Band gaps of crystals of space group Imm2, calculated values

Using LDA in VASP, we calculated the band gaps of 6 crystals of space group Imm2, which the table below summarizes. The geometries entering these calculations had been relaxed with rev-vdW-DF2. Mean atomic masses are obtained from the formula and are not results of the calculations.

```
crystal      mean atomic mass (u)  band gap (eV)
AlB3PN3                      16.6           1.06
AlB3AsN3                     22.0           0.94
AlB3SbN3                     27.9           0.63
AlPd3Pb2Cl2                 103.9           0.00
AlPd3Pb2Br2                 115.1           0.00
AlPd3Pb2I2                  126.8           0.00
```

Where the mean atomic mass is higher, the band gap is usually smaller. For the 3 crystals that contain lead, the mean band gap is 0.00 eV. The remaining crystals average 0.88 eV.